### Crystals that contain indium compared by band gap and density

Each row is one of 7 crystals that contain indium. The columns give band gap and density. Every value was calculated with LDA, using Quantum ESPRESSO.

| crystal | structure | band gap (eV) | density (g/cm³) |
|---|---|---|---|
| AlIn3 | Cu3Au type | 0.000 | 6.78 |
| Y2InN3 | P-3m1 | 0.564 | 6.92 |
| GaIn2AsN2 | P3m1 | 0.000 | 6.51 |
| LaInO3 | R-3c | 3.106 | 7.44 |
| YScIn2N4 | P2/m | 1.820 | 7.08 |
| InNi3N | Pm-3m | 0.000 | 9.37 |
| Al2InAs3 | I-4m2 | 1.004 | 4.55 |

In this set, the density does not follow the band gap in any clear way. Split the table by whether the crystals contain nitrogen. The 4 that do average 7.47 g/cm³ in density. The rest average 6.26 g/cm³. At the top of the density range is InNi3N, with 9.37 g/cm³. At the bottom is Al2InAs3, with 4.55 g/cm³.